The data set covers 7 films with (110) faces. For each of them the electron affinity, ionisation energy and band gap were calculated in VASP 6.6.1 with HSEsol, and the results are listed in the table. The crystal structures used here had already been relaxed with PBE before these calculations were run.

| crystal | crystal structure | film | electron affinity (eV) | ionisation energy (eV) | band gap (eV) |
|---|---|---|---|---|---|
| MgO(110) | rock salt | 13.5 Å | 2.32 | 5.82 | 3.5 |
| InSb(110) | zinc blende | 4.7 Å | 3.64 | 5.28 | 1.6 |
| HgTe(110) | zinc blende | 9.4 Å | 4.35 | 5.48 | 1.1 |
| CsKI2(110) | – | 11 Å, K at the surface | 1.94 | 6.17 | 4.2 |
| CdS(110) | zinc blende | 4.1 Å | 3.65 | 6.69 | 3.0 |
| SnO2(110) | – | 7 Å, Sn at the surface | 5.13 | 8.03 | 2.9 |
| CsI(110) | – | 11 Å, Cs at the surface | 1.54 | 5.92 | 4.4 |

In general, the electron affinity runs against the band gap: where the band gap is larger, the electron affinity is usually smaller. An example that runs the other way is CdS(110), whose band gap of 3.0 eV is larger than the 1.6 eV of InSb(110), while its electron affinity, 3.65 eV, is larger than the 3.64 eV found for InSb(110). Among the crystals listed, the largest band gap belongs to CsI(110) (4.4 eV) and the smallest band gap to HgTe(110) (1.1 eV).